**Exercise: comparing minimum direct gap, effective hole mass and mean nearest-neighbour distance across crystals of space group Cm**

The values in the table are not measured but calculated: minimum direct gap, effective hole mass and mean nearest-neighbour distance for 10 crystals of space group Cm, obtained with r2SCAN in VASP 6.6.1.

| crystal | minimum direct gap (eV) | hole mass (mₑ) | mean nearest-neighbour distance (Å) |
|---|---|---|---|
| AlIn5P6 | 1.39 | 0.2 | 2.49 |
| Al5GaAs6 | 1.94 | 0.2 | 2.46 |
| Al5As4P | 2.29 | 0.3 | 2.42 |
| Al5GaAs2P4 | 1.93 | 0.4 | 2.38 |
| Al4As2PN | 0.40 | 0.4 | 2.17 |
| In2Cd3SnO8 | 0.78 | 4.7 | 2.11 |
| Sc3Al3In2N8 | 2.29 | 0.5 | 2.08 |
| Ta2Nb4O15 | 3.20 | 2.0 | 1.92 |
| MgNbVO6 | 2.83 | 2.1 | 1.81 |
| SiGeN2O | 4.48 | 1.8 | 1.70 |

If we order the crystals by mean nearest-neighbour distance, the effective hole mass mostly falls along the list. A case that runs against it is In2Cd3SnO8, whose mean nearest-neighbour distance of 2.11 Å exceeds the 1.70 Å of SiGeN2O, while its effective hole mass of 4.7 mₑ is larger than the value for SiGeN2O, 1.8 mₑ.